Results for crystals of space group C2/c that contain oxygen: lattice parameter c, effective electron mass and volume per atom

Listed below are the lattice parameter c, effective electron mass and volume per atom of 6 crystals of space group C2/c that contain oxygen, as calculated with r2SCAN+D3(BJ) using VASP.

<table>
<tr><th>crystal</th><th>c (Å)</th><th>electron mass (mₑ)</th><th>volume per atom (Å³)</th></tr>
<tr><td>OsO4</td><td>8.387</td><td>2.3</td><td>15.1</td></tr>
<tr><td>FeO4</td><td>7.861</td><td>1.9</td><td>12.7</td></tr>
<tr><td>FeC5O5</td><td>9.061</td><td>3.7</td><td>14.8</td></tr>
<tr><td>RuO4</td><td>8.270</td><td>2.4</td><td>14.5</td></tr>
<tr><td>H4C4NO</td><td>7.574</td><td>2.1</td><td>8.8</td></tr>
<tr><td>HgH3CSO3</td><td>8.795</td><td>0.6</td><td>12.2</td></tr>
</table>

The effective electron mass ranges from 0.6 mₑ for HgH3CSO3 to 3.7 mₑ for FeC5O5. The volumes per atom and effective electron masses in the table are broadly correlated: crystals with a larger volume per atom mostly show a larger effective electron mass. This trend is not followed by OsO4 and FeC5O5. For OsO4, the volume per atom is 15.1 Å³ and the effective electron mass is 2.3 mₑ, while for FeC5O5 they are 14.8 Å³ and 3.7 mₑ. Thus the volume per atom of OsO4 is larger, but its effective electron mass is smaller.